# The minimum direct gaps of crystals that contain silicon

This table collects calculated minimum direct gaps for 15 crystals that contain silicon. The calculations were carried out in Quantum ESPRESSO with r2SCAN. Prior to the calculations reported here, each structure was relaxed with PBEsol. The mean atomic mass in the table is not a calculated result, as it follows directly from the chemical formula.

| crystal | structure | minimum direct gap (eV) | mean atomic mass (u) |
|---|---|---|---|
| Li8SiO6 | P6_3cm | 5.24 | 12.0 |
| SiO2 | fluorite | 2.63 | 20.0 |
| SiO2 | C222_1 | 6.17 | 20.0 |
| SiO2 | P4_32_12 | 6.10 | 20.0 |
| SiO2 | P6_422 | 6.33 | 20.0 |
| SiO2 | P6_3/mmc | 5.92 | 20.0 |
| Si3N4 | I-43d | 4.89 | 20.0 |
| TiSiO4 | F-43m | 4.98 | 23.3 |
| Mg2Si | antifluorite | 2.39 | 25.6 |
| SiS2 | P4_12_12 | 3.27 | 30.7 |
| FeSi | P2_13 | 0.25 | 42.0 |
| VCoSi | half-Heusler | 1.38 | 46.0 |
| HgSiCS | P3m1 | 0.45 | 68.2 |
| ZrPtSi | half-Heusler | 2.24 | 104.8 |
| OsSi | P2_13 | 0.68 | 109.2 |

Of the crystals in the table, SiO2 (P6_422) has the largest minimum direct gap (6.33 eV) and FeSi has the smallest minimum direct gap (0.25 eV). The data suggest that the minimum direct gap tends to decrease as the mean atomic mass increases, even if not every crystal follows this. SiO2 (P6_422) and Li8SiO6 are a case where the tendency fails, since SiO2 (P6_422) has the higher mean atomic mass (20.0 u compared with 12.0 u) but a minimum direct gap that is larger (6.33 eV compared with 5.24 eV). A further exception is found with TiSiO4 and SiO2 (fluorite). Here TiSiO4 has the higher mean atomic mass (23.3 u against 20.0 u), yet its minimum direct gap is larger than that of SiO2 (fluorite) (4.98 eV against 2.63 eV). If the table is split into the 7 crystals that contain oxygen and the remainder, the mean minimum direct gap is 5.34 eV for the first group and 1.94 eV for the second.